Calculated Debye temperature, density and Poisson's ratio for crystals of space group Cmcm

The Debye temperature, density and Poisson's ratio given here for 14 crystals of space group Cmcm were obtained by calculation, using MACE-MPA-0 as implemented in MACE 0.3.16. These results do not tell whether every crystal listed can actually be made. Some are known only from calculations.

| crystal | elastic Debye temperature (K) | density (g/cm³) | Poisson's ratio |
|---|---|---|---|
| ZrHfAl6 | 505.20 | 5.260 | 0.220 |
| HfMnSi | 401.53 | 9.584 | 0.249 |
| Mn3B | 646.25 | 7.660 | 0.255 |
| BaMgSO | 324.41 | 4.150 | 0.264 |
| ZrTiGe | 398.85 | 6.394 | 0.267 |
| RbCaYTe3 | 129.97 | 4.175 | 0.281 |
| Ti2NbN3 | 696.89 | 6.381 | 0.290 |
| Li2SeO4 | 395.88 | 3.241 | 0.312 |
| LaSn4 | 181.64 | 7.258 | 0.329 |
| ThAl2Pt | 247.46 | 9.877 | 0.338 |
| Pt3Si2 | 287.40 | 13.954 | 0.362 |
| CdIrO3 | 295.31 | 9.980 | 0.371 |
| YRe2GeC | 267.54 | 11.185 | 0.372 |
| AgBi2 | 106.43 | 9.868 | 0.404 |

Crystals with a higher Debye temperature mostly have a lower Poisson's ratio, though not in every case. CdIrO3 and RbCaYTe3 go against this tendency. The Debye temperature of CdIrO3 (295.31 K) is higher than that of RbCaYTe3 (129.97 K), yet its Poisson's ratio (0.371) is higher than the Poisson's ratio of RbCaYTe3 (0.281). A further exception is Ti2NbN3 compared with HfMnSi: Ti2NbN3 has the higher Debye temperature (696.89 K against 401.53 K), yet its Poisson's ratio of 0.290 is higher than the 0.249 found for HfMnSi.